# Calculation record: gap between filled and empty levels and maximum atomic spin moment of point defects in crystals that contain calcium

The table lists the calculated gap between filled and empty levels and maximum atomic spin moment of 12 point defects in crystals that contain calcium. All values were obtained with PBEsol in SIESTA 5.4.2. Structural relaxation was done in advance, with r2SCAN.

```
crystal    crystal structure                        defect  gap between filled and empty levels (eV)  max. spin moment of an atom (μB)
SrCaO4                    C2    La-doped, cell of 54 atoms                                     1.051                              0.51
Ca2SnO4                 Pbam     C-doped, cell of 56 atoms                                     0.982                              1.26
Ca2NbBiO6               Amm2    La-doped, cell of 40 atoms                                     0.503                              0.49
CaSO4                   Cmcm    In-doped, cell of 48 atoms                                     0.422                              0.51
Ca2BrN                  R-3m  Ca vacancy, cell of 27 atoms                                     0.282                              0.57
CaTaAlO5                C2/c    Cd-doped, cell of 32 atoms                                     0.126                              0.24
Ca2Br3Cl                  Pm    Cu-doped, cell of 24 atoms                                     0.059                              0.41
CaCdSi2O6               C2/c  Cd vacancy, cell of 39 atoms                                     0.000                              0.29
Ca2Nb2O7               Fd-3m    Sn-doped, cell of 44 atoms                                     0.000                              0.25
Ca2SiO4               I4/mmm    Sb-doped, cell of 35 atoms                                     0.000                              0.27
CaWO4                 I4_1/a    Bi-doped, cell of 48 atoms                                     0.000                              0.25
CaLi2SiO4              I-42m  Ca vacancy, cell of 31 atoms                                     0.000                              0.29
```

- Ordering the crystals by maximum atomic spin moment shows that the gap between filled and empty levels is generally larger where the maximum atomic spin moment is larger.
- The tendency does not hold for the Cd vacancy in CaCdSi2O6 compared with Cd-doped CaTaAlO5. Although the maximum atomic spin moment of the Cd vacancy in CaCdSi2O6 is larger, at 0.29 μB against 0.24 μB, its gap between filled and empty levels of 0.000 eV is smaller than the 0.126 eV of Cd-doped CaTaAlO5.
- The comparison of the Ca vacancy in Ca2BrN with La-doped Ca2NbBiO6 gives a further exception. Although the maximum atomic spin moment of the Ca vacancy in Ca2BrN is larger (0.57 μB against 0.49 μB), its gap between filled and empty levels is smaller than that of La-doped Ca2NbBiO6 (0.282 eV against 0.503 eV).
- The maximum atomic spin moment is largest for C-doped Ca2SnO4, at 1.26 μB, and smallest for Cd-doped CaTaAlO5, at 0.24 μB.